Calculated minimum direct gaps for crystals of two elements

For 8 crystals of two elements, the minimum direct gaps were calculated with AK13 in VASP. The results are listed in the table below. The crystal structures were relaxed beforehand with r2SCAN. No calculation is involved in the mean atomic mass, which follows from the composition given by the formula.

```
crystal	structure	mean atomic mass (u)	minimum direct gap (eV)
SiC	zinc blende	20	5.2
SiC	P6_3mc	20	4.1
SiC	P4_2/mnm	20	3.8
AlAs	zinc blende	51	3.4
InP	P4_2/mnm	73	1.8
InP	zinc blende	73	1.7
BaSb	P-6m2	130	1.2
Si7C	Pmm2	26	0.3
```

Sorted by mean atomic mass, the crystals fall roughly into the reverse order by minimum direct gap. A higher mean atomic mass usually comes with a smaller minimum direct gap. Compare InP (P4_2/mnm) (mean atomic mass 73 u, minimum direct gap 1.8 eV) with Si7C (mean atomic mass 26 u, minimum direct gap 0.3 eV). The mean atomic mass is higher for InP (P4_2/mnm), but the minimum direct gap is larger, contrary to the tendency. The minimum direct gap ranges from 0.3 eV for Si7C to 5.2 eV for SiC (zinc blende).